## Table of calculated electron affinity, mean nearest-neighbour distance and surface energy for films that contain oxygen

The following table contains 12 films that contain oxygen. For each, the electron affinity, mean nearest-neighbour distance and surface energy were computed with PBE in VASP.

| crystal | crystal structure | film | electron affinity (eV) | mean nearest-neighbour distance (Å) | surface energy (J/m²) |
|---|---|---|---|---|---|
| BaO(110) | rock salt | 11.9 Å | 1.1 | 2.568 | 0.67 |
| In2O3(010) | Pbcn | 11.2 Å | 6.1 | 2.140 | 1.24 |
| Mg4ZnO5(001) | Immm | 15.1 Å | 2.9 | 2.079 | 2.14 |
| MgSnO2(100) | P4/nmm | 7.8 Å | 4.4 | 2.027 | 0.87 |
| Li2ZrO3(010) | C2/c | 13.6 Å | 2.5 | 2.002 | 2.23 |
| MgZnCdO3(11-20) | P3m1 | 10.1 Å | 4.4 | 1.988 | 0.78 |
| ScAlO3(001) | C2/m | 12.8 Å | 2.2 | 1.933 | 0.91 |
| FeSbO4(110) | I4_1md | 7.1 Å | 6.0 | 1.915 | 0.75 |
| NiWO4(001) | P2/c | 9.9 Å | 6.0 | 1.865 | 1.09 |
| Al2Ga2SiO8(001) | C2/m | 22.5 Å | 4.9 | 1.820 | 1.50 |
| In2Si2O7(110) | C2/m | 5.2 Å | 5.3 | 1.736 | 0.83 |
| Sc2Si2O7(110) | C2/m | 5.1 Å | 3.3 | 1.718 | 0.89 |

For the crystals listed, the mean nearest-neighbour distance gives no reliable indication of the surface energy. At the two ends of the range in surface energy are BaO(110), with 0.67 J/m², and Li2ZrO3(010), with 2.23 J/m². Li2ZrO3(010) and MgZnCdO3(11-20) differ little in mean nearest-neighbour distance, with 2.002 Å and 1.988 Å respectively, but considerably in surface energy, with 2.23 J/m² and 0.78 J/m².